**Comparing minimum direct gaps across crystals of two elements**

Below, the table shows the minimum direct gaps of 9 crystals of two elements, as we calculate them with mBJ in VASP 6.6.1. For the geometry, we rely on a prior relaxation with LDA. Unlike the other columns, the mean atomic mass is not a calculated result but follows from the formula.

| crystal | minimum direct gap (eV) | mean atomic mass (u) |
|---|---|---|
| InSb (wurtzite) | 0.62 | 118.3 |
| Al2Te3 (Cc) | 1.83 | 87.4 |
| GaAs (Pa-3) | 0.19 | 72.3 |
| SnO2 (P4_2/nmc) | 3.06 | 50.2 |
| ZrO2 (P2_1/c) | 4.81 | 41.1 |
| AlP (wurtzite) | 3.24 | 29.0 |
| Al2O3 (C2/m) | 7.02 | 20.4 |
| Al2O3 (R3m) | 6.31 | 20.4 |
| SiO2 (Fd-3m) | 8.95 | 20.0 |

The largest minimum direct gap we find is that of SiO2, 8.95 eV, and the smallest minimum direct gap is that of GaAs, 0.19 eV. Crystals with a larger minimum direct gap tend to have a lower mean atomic mass. Compared with GaAs, InSb goes against the trend. It has a larger minimum direct gap, 0.62 eV instead of 0.19 eV, and still its mean atomic mass of 118.3 u is higher than the 72.3 u of GaAs. For the minimum direct gap, we find a mean of 6.03 eV among the 5 crystals that contain oxygen and a mean of 1.47 eV among the others.